Calculations with HSE06@PBE, run in GPAW, provide the gap between filled and empty levels and maximum atomic spin moment of the 6 iodine vacancies in crystals that contain iodine in the table below. A relaxation with PBE+D3(BJ) precedes these calculations and supplies the structures.

| crystal | crystal structure | defect | gap between filled and empty levels (eV) | max. spin moment of an atom (μB) |
|---|---|---|---|---|
| NbSbI4Cl4 | Imm2 | I vacancy (1-fold site), cell of 29 atoms | 0.460 | 0.3 |
| LaIO | P4/nmm | I vacancy, cell of 23 atoms | 0.516 | 0.0 |
| LiAuI4 | P2_1/c | I vacancy (2-fold site), cell of 23 atoms | 0.543 | 0.2 |
| MgPbI4 | P-3m1 | I vacancy (next to 3 Pb), cell of 23 atoms | 0.603 | 0.1 |
| CdHg3I8 | P-42m | I vacancy (next to 1 Cd and 1 Hg), cell of 23 atoms | 0.867 | 0.2 |
| PI3 | R-3 | I vacancy, cell of 31 atoms | 1.614 | 0.3 |

The smallest gap between filled and empty levels belongs to the I vacancy in NbSbI4Cl4 (0.460 eV), the largest gap between filled and empty levels to the I vacancy in PI3 (1.614 eV). The gap between filled and empty levels does not follow the maximum atomic spin moment in any clear way here.